## Calculated densities of states near the Fermi level of crystals of space group P4/mmm

For 8 crystals of space group P4/mmm, this entry gives densities of states near the Fermi level as obtained from r2SCAN+SOC calculations in VASP 6.6.1. The geometries used here come from an earlier relaxation with r2SCAN. Mean atomic masses in the table come directly from the formulas, not from the calculations.

| crystal | mean atomic mass (u) | DOS within 0.2 eV of the Fermi level (states/eV per atom) |
|---|---|---|
| Al4Ni3Rh | 48.4 | 0.49 |
| AlCu2Mo | 62.5 | 0.27 |
| In2TeS | 97.3 | 0.35 |
| CdCoO2 | 50.8 | 0.22 |
| VIr | 121.6 | 1.07 |
| Mn5Al4Ga | 45.2 | 0.52 |
| HfIr | 185.4 | 0.69 |
| Al5Fe3 | 37.8 | 0.53 |

In this set the density of states near the Fermi level is highest for VIr (1.07 states/eV per atom) and lowest for CdCoO2 (0.22 states/eV per atom). Sorting the table by mean atomic mass does not bring the densities of states near the Fermi level into any clear order.